### Calculated density of states near the Fermi level and work function for films with (100) faces that contain silicon

For 12 films with (100) faces that contain silicon, density of states near the Fermi level and work function were calculated with LDA in SIESTA and are given in the table. The structures used here came from an earlier relaxation with PBEsol.

```
crystal             crystal structure                     film  DOS within 0.2 eV of the Fermi level (states/eV per atom)  work function (eV)
Ni2SiGe(100)                     P2_1                    9.2 Å                                                      0.384                4.73
CoNiSi2(100)                   Pmn2_1                    6.3 Å                                                      0.511                4.80
CoNi2PtSi8(100)                     –   8 Å, Pt at the surface                                                      0.148                4.98
PdPtSiGe(100)                  Pmn2_1                    7.1 Å                                                      0.387                4.83
ZrCuSi2(100)                   P4/nmm                    3.7 Å                                                      0.686                4.70
CaCo2Si2(100)                       –  10 Å, Co at the surface                                                      0.659                3.99
NiPtSi2(100)                   Pmn2_1                    7.0 Å                                                      0.423                4.96
CoRuSiGe(100)                    P2_1                   13.9 Å                                                      0.622                4.49
NbWSi4(100)                      C2/m                    8.0 Å                                                      0.577                4.33
Ca5Co6Ni4Si10(100)                  –  10 Å, Ni at the surface                                                      0.623                3.91
Ca5Co6Pd4Si10(100)                  –  10 Å, Pd at the surface                                                      0.620                4.05
NiPtSiGe(100)                  Pmn2_1                    7.1 Å                                                      0.444                4.85
```

The density of states near the Fermi level ranged from 0.148 states/eV per atom for CoNi2PtSi8(100) to 0.686 states/eV per atom for ZrCuSi2(100). In most pairs of crystals, the one with the higher density of states near the Fermi level had the smaller work function. The comparison of ZrCuSi2(100) with Ca5Co6Pd4Si10(100) ran the other way. With 0.686 states/eV per atom against 0.620 states/eV per atom, ZrCuSi2(100) had the higher density of states near the Fermi level, yet its work function of 4.70 eV was larger than the 4.05 eV of Ca5Co6Pd4Si10(100).